We ran LDA calculations in CP2K 2026.2 for 12 crystals that contain gallium. The table gives the resulting band gap and effective electron mass for each of them. The crystal structures were relaxed beforehand with PBE.

| crystal | band gap (eV) | electron mass (mₑ) |
|---|---|---|
| Sc6GaInN8 (Fmm2) | 1.182 | 0.698 |
| GaInTeSe (C2) | 0.355 | 0.537 |
| Sc2GaInN4 (Pmm2) | 1.464 | 0.468 |
| ScGa2BP4 (Pm) | 0.532 | 0.454 |
| Sc6Ga2InN9 (P-31m) | 0.829 | 0.445 |
| ScAlGa6O12 (P1) | 2.306 | 0.281 |
| Al2GaN3 (Pm) | 3.051 | 0.279 |
| Al4GaInN6 (Pm) | 2.081 | 0.241 |
| Al2Ga4As3P3 (Cm) | 0.948 | 0.130 |
| Ga3InN4 (Pm) | 0.798 | 0.101 |
| Al2GaIn4P7 (R3m) | 0.523 | 0.074 |
| Ga5As2P3 (R3m) | 0.607 | 0.047 |

Across this set, knowing the effective electron mass of a crystal says little about its band gap. Among these crystals, Sc6GaInN8 has the largest effective electron mass, at 0.698 mₑ, while Ga5As2P3 has the smallest effective electron mass, at 0.047 mₑ.